We calculated the density, volume per atom and formation energy for 8 crystals of space group R-3m that contain chlorine, using MACE-MPA-0 in MACE, and collected the results in the table that follows.

```
crystal      density (g/cm³)  volume per atom (Å³)  formation energy (eV/atom)
Li2HCl                 1.569                  13.3                      -1.084
K2LiLuCl6              2.820                  27.8                      -2.190
RbKInCuCl6             3.212                  26.7                      -1.429
Rb2LiLuCl6             3.257                  28.8                      -2.218
Cs2LiLuCl6             3.624                  30.3                      -2.255
SnPbCl4                4.493                  28.8                      -1.195
Sn8Sb4BrCl3            5.432                  31.0                      -0.310
Sn8Sb4Br3Cl            5.598                  31.7                      -0.286
```

Looking across the table, a higher density tends to come with a larger volume per atom. Compare RbKInCuCl6 with K2LiLuCl6. The density is higher for RbKInCuCl6 (3.212 g/cm³ against 2.820 g/cm³), but the volume per atom of RbKInCuCl6 is smaller (26.7 Å³ against 27.8 Å³). The density is just the mean atomic mass divided by the volume per atom. With the mass in u and the volume in Å³, multiplying by 1.6605 gives the density in g/cm³. The series K2LiLuCl6 2.820 g/cm³, Rb2LiLuCl6 3.257 g/cm³, Cs2LiLuCl6 3.624 g/cm³ swaps a single element for the next one down its group, and the density goes up each time. The 3 crystals that contain tin have a mean density of 5.174 g/cm³, while the others average 2.896 g/cm³.